Results for crystals of four elements: effective electron mass and minimum direct gap

I ran rev-vdW-DF2 calculations in CP2K for 10 crystals of four elements, and the table gives their effective electron mass and minimum direct gap. I took the structures from an earlier relaxation with PBEsol. Unlike the other columns, the mean atomic mass follows from the formula alone and needs no calculation.

| crystal | electron mass (mₑ) | mean atomic mass (u) | minimum direct gap (eV) |
|---|---|---|---|
| Sc2AlGa2N5 (R3m) | 0.36 | 33 | 1.35 |
| Sc2InBN4 (P2/m) | 0.29 | 34 | 1.21 |
| CaHfAl2O6 (P4/mmm) | 0.56 | 37 | 2.96 |
| BaCaTi2O6 (P4/mmm) | 0.55 | 37 | 2.08 |
| BaHfAl2O6 (P4/mmm) | 0.51 | 47 | 2.56 |
| Ba2ZrTiO6 (Amm2) | 0.68 | 51 | 3.11 |
| Cs2Al2Sb2O7 (P-3m1) | 0.76 | 52 | 3.61 |
| ZrHf2TiO8 (C222) | 0.87 | 52 | 3.01 |
| Mg2Cd3SeS4 (Imm2) | 0.29 | 59 | 0.84 |
| MgPb3Te2Se2 (R3m) | 0.19 | 132 | 0.47 |

The minimum direct gap is largest for Cs2Al2Sb2O7 (3.61 eV) and smallest for MgPb3Te2Se2 (0.47 eV). The minimum direct gap and the effective electron mass tend to move together in this set: crystals with a larger minimum direct gap usually have a larger effective electron mass. BaHfAl2O6 does not follow this: its minimum direct gap is larger than that of BaCaTi2O6 (2.56 eV against 2.08 eV), yet its effective electron mass is smaller (0.51 mₑ against 0.55 mₑ). For the crystals that contain oxygen, 6 in all, the mean minimum direct gap comes to 2.89 eV, against 0.97 eV for the remaining ones. CaHfAl2O6 and ZrHf2TiO8 have nearly the same minimum direct gap (2.96 eV and 3.01 eV) but clearly different values of the effective electron mass (0.56 mₑ and 0.87 mₑ).